Calculations with PBE in the unnamed code give the mean nearest-neighbour distance and density of states near the Fermi level listed below for 12 single layers.

\begin{tabular}{lrr}
\hline
crystal & mean nearest-neighbour distance (Å) & DOS within 0.2 eV of the Fermi level (states/eV per atom) \\
\hline
Ti2Se3S & 2.502 & 0.220 \\
SrHfS6 & 2.642 & 0.330 \\
SrHfSe6 & 2.811 & 0.344 \\
SrHfTe6 & 3.095 & 0.385 \\
SnTeSe & 2.838 & 0.389 \\
NbWSeS3 & 2.450 & 0.440 \\
NbMoSeS3 & 2.451 & 0.468 \\
TaWSe2S2 & 2.479 & 0.471 \\
TaSbBr & 2.758 & 0.599 \\
NbTeS & 2.574 & 0.682 \\
FeSbSe4 & 2.502 & 0.701 \\
YZrCl2 & 2.706 & 0.903 \\
\hline
\end{tabular}

The highest density of states near the Fermi level in the table belongs to YZrCl2, at 0.903 states/eV per atom, and the lowest to Ti2Se3S, at 0.220 states/eV per atom. The density of states near the Fermi level and the mean nearest-neighbour distance show no clear relation in this table. Separating the 3 crystals that contain strontium from the rest gives a mean density of states near the Fermi level of 0.353 states/eV per atom for the former and 0.541 states/eV per atom for the latter.